Using SIESTA and PBE, we calculated the density of states near the Fermi level and maximum atomic spin moment for 6 crystals of space group P4/nmm, and the table shows the results. Unlike the other properties, the mean atomic mass needs no calculation beyond simple arithmetic, since it comes straight from the formula.

```json
[
  {"crystal": "KMnP", "DOS within 0.2 eV of the Fermi level (states/eV per atom)": 0.732, "mean atomic mass (u)": 41.67, "max. spin moment of an atom (μB)": 1.9},
  {"crystal": "MgMnGe", "DOS within 0.2 eV of the Fermi level (states/eV per atom)": 0.570, "mean atomic mass (u)": 50.62, "max. spin moment of an atom (μB)": 2.3},
  {"crystal": "NaFeAs", "DOS within 0.2 eV of the Fermi level (states/eV per atom)": 0.689, "mean atomic mass (u)": 51.25, "max. spin moment of an atom (μB)": 2.1},
  {"crystal": "BaCoS2", "DOS within 0.2 eV of the Fermi level (states/eV per atom)": 0.760, "mean atomic mass (u)": 65.10, "max. spin moment of an atom (μB)": 0.4},
  {"crystal": "LaMnSi", "DOS within 0.2 eV of the Fermi level (states/eV per atom)": 0.665, "mean atomic mass (u)": 73.98, "max. spin moment of an atom (μB)": 2.1},
  {"crystal": "LaMnSbO", "DOS within 0.2 eV of the Fermi level (states/eV per atom)": 0.581, "mean atomic mass (u)": 82.90, "max. spin moment of an atom (μB)": 3.7}
]
```

A larger maximum atomic spin moment mostly comes with a lower density of states near the Fermi level. LaMnSbO and MgMnGe go against this trend. LaMnSbO has the larger maximum atomic spin moment (3.7 μB against 2.3 μB), yet its density of states near the Fermi level is higher, at 0.581 states/eV per atom against 0.570 states/eV per atom.